Calculated Poisson's ratio and mean nearest-neighbour distance for crystals of space group C2

Here are calculated values for 6 crystals of space group C2, covering Poisson's ratio and mean nearest-neighbour distance, obtained with r2SCAN using GPAW 26.7.0. The mean atomic mass column comes straight from the chemical formula rather than from the calculations.

| crystal | Poisson's ratio | mean nearest-neighbour distance (Å) | mean atomic mass (u) |
|---|---|---|---|
| Cs2AlGaS4 | 0.2998 | 2.62 | 61.3 |
| Li2Ga2TeSe3 | 0.2909 | 2.48 | 64.7 |
| Li2Ga2TeS3 | 0.2862 | 2.37 | 47.1 |
| Cd2Ge2AsP3 | 0.2798 | 2.41 | 67.2 |
| Al3GaOs2 | 0.2519 | 2.58 | 88.5 |
| Al3GaRu2 | 0.2503 | 2.57 | 58.8 |

Comparing the Poisson's ratio with the mean atomic mass row by row, no consistent pattern shows up. Averaged over the 3 entries that contain aluminium, the Poisson's ratio is 0.2673, while the remaining crystals average 0.2856. Despite a very similar Poisson's ratio, 0.2519 and 0.2503, the mean atomic mass of Al3GaOs2 (88.5 u) is clearly different from that of Al3GaRu2 (58.8 u). Cs2AlGaS4 has the highest Poisson's ratio in the table at 0.2998, while Al3GaRu2 has the lowest at 0.2503.